Calculated minimum direct gap and effective electron mass of crystals of space group R-3m

Calculated minimum direct gap and effective electron mass are tabulated for 18 crystals of space group R-3m. Calculations were done with PBEsol in Quantum ESPRESSO 7.5. The mean atomic mass is not a calculated result. It follows from the formula.

\begin{tabular}{lrrr}
\hline
crystal & minimum direct gap (eV) & electron mass (mₑ) & mean atomic mass (u) \\
\hline
KRhO2 & 1.642 & 1.01 & 44 \\
Mg2GaIn3O8 & 1.970 & 0.26 & 42 \\
Sc2AlInN4 & 2.038 & 0.53 & 36 \\
MgCdSe2 & 0.747 & 0.23 & 74 \\
YSc2InN4 & 1.521 & 0.39 & 44 \\
SnSiO4 & 2.782 & 0.55 & 35 \\
MgPbSe2 & 0.822 & 0.24 & 97 \\
BaPbS2 & 1.713 & 0.27 & 102 \\
Li4PCl & 0.688 & 0.32 & 16 \\
CaPb3Se2S2 & 0.614 & 0.17 & 110 \\
Cs3RbI2Br2 & 3.807 & 0.36 & 112 \\
LiN3 & 4.138 & 1.64 & 12 \\
ZrCdF6 & 4.375 & 0.53 & 40 \\
GaCuO2 & 1.710 & 0.48 & 41 \\
AgHF2 & 1.440 & 0.55 & 37 \\
NaInF4 & 4.430 & 0.54 & 36 \\
LiCoO2 & 0.922 & 1.55 & 24 \\
Ga2HgPb2O6 & 1.333 & 0.35 & 77 \\
\hline
\end{tabular}

A tendency is seen: as the mean atomic mass rises, the effective electron mass mostly falls. Against this trend, the effective electron mass of KRhO2 (1.01 mₑ) is larger than that of Li4PCl (0.32 mₑ), even though the mean atomic mass of KRhO2 (44 u) is higher than that of Li4PCl (16 u). The largest effective electron mass is found for LiN3 (1.64 mₑ), the smallest for CaPb3Se2S2 (0.17 mₑ).